Each of the 18 crystals of space group R3c in this table has its Poisson's ratio and volume per atom given, calculated with MACE-MPA-0 in MACE 0.3.16.

| crystal | Poisson's ratio | volume per atom (Å³) |
|---|---|---|
| InBiC3N6 | 0.3845 | 16.0 |
| AlBiSe3 | 0.3676 | 25.7 |
| ZrCdO3 | 0.3346 | 13.5 |
| AlInS3 | 0.3266 | 19.8 |
| MnSnO3 | 0.3261 | 12.4 |
| AlInC3N6 | 0.3149 | 12.6 |
| ScFeO3 | 0.3128 | 11.3 |
| ScInO3 | 0.3077 | 12.6 |
| ScGaO3 | 0.3060 | 11.0 |
| CdSnO3 | 0.3024 | 12.8 |
| LiNbO3 | 0.3018 | 11.2 |
| CrFeO3 | 0.3016 | 10.5 |
| AlGaO3 | 0.2747 | 9.3 |
| AlInO3 | 0.2691 | 10.6 |
| ZnSiO3 | 0.2637 | 8.7 |
| ScAlO3 | 0.2597 | 10.0 |
| NaTaO3 | 0.2589 | 12.3 |
| MgSiO3 | 0.2435 | 8.7 |

Crystals with a larger volume per atom mostly have a higher Poisson's ratio too. CrFeO3 and NaTaO3 are one counterexample. The volume per atom of NaTaO3 (12.3 Å³) is larger than that of CrFeO3 (10.5 Å³), but the Poisson's ratio of NaTaO3 (0.2589) is lower than that of CrFeO3 (0.3016). If we group by whether the crystals contain oxygen, the 14 that do average 0.2902 in Poisson's ratio, and the others 0.3484.